Calculated values only: formation energy and volume per atom of 8 crystals of space group I4/mmm, obtained with SevenNet at the SevenNet-0+D3(BJ) level. Mean atomic masses come from the formulas, not from the calculations.

| crystal | formation energy (eV/atom) | volume per atom (Å³) | mean atomic mass (u) |
|---|---|---|---|
| Hf2N2O | -2.232 | 17.16 | 80.2 |
| Ag3Cl2F | -0.661 | 19.19 | 68.9 |
| Ba4Hf2TiPbO12 | -3.013 | 14.47 | 67.7 |
| Ba4CaO5 | -2.698 | 20.09 | 66.9 |
| BaO2 | -2.016 | 16.99 | 56.4 |
| Zr2N2O | -2.016 | 17.99 | 45.3 |
| Ti2N2O | -1.964 | 14.13 | 27.9 |
| Na3Cl2F | -2.189 | 19.11 | 26.5 |

Of all entries, Ag3Cl2F has the highest formation energy (-0.661 eV/atom) and Ba4Hf2TiPbO12 the lowest (-3.013 eV/atom). Plotted against each other, mean atomic mass and formation energy show no clear pattern for these crystals.